Here 7 point defects in crystals that contain aluminium are set side by side by their gap between filled and empty levels and maximum atomic spin moment. Every value was computed with vdW-DF-cx using SIESTA. These calculations started from structures already relaxed with PBE.

| crystal | crystal structure | defect | gap between filled and empty levels (eV) | max. spin moment of an atom (μB) |
|---|---|---|---|---|
| KAlMo2O8 | P-3m1 | Mo interstitial, cell of 37 atoms | 0.44 | 1.8 |
| AlGa5Se6 | – | Se-on-Ga antisite (site 3 of 3), sheet, cell of 36 atoms | 0.15 | 0.5 |
| Al2InN3 | Cm | In vacancy (site 2 of 2), cell of 35 atoms | 0.09 | 0.6 |
| Y2Sc2AlN5 | Cm | 16.7% Pb | 0.08 | 0.2 |
| Al3GaO6 | R3 | Pb-doped, cell of 40 atoms | 0.00 | 0.2 |
| Al2AsP | P-4m2 | As vacancy, cell of 31 atoms | 0.00 | 0.1 |
| Al2GaB2N5 | R3m | 6.67% C | 0.00 | 0.4 |

As a rule, crystals with a larger gap between filled and empty levels here also have a larger maximum atomic spin moment, though the pattern is not without exceptions. Y2Sc2AlN5 with 16.7% Pb and Al2GaB2N5 with 6.67% C go against the tendency: Y2Sc2AlN5 with 16.7% Pb has the larger gap between filled and empty levels of the two (0.08 eV against 0.00 eV), while its maximum atomic spin moment is smaller (0.2 μB against 0.4 μB).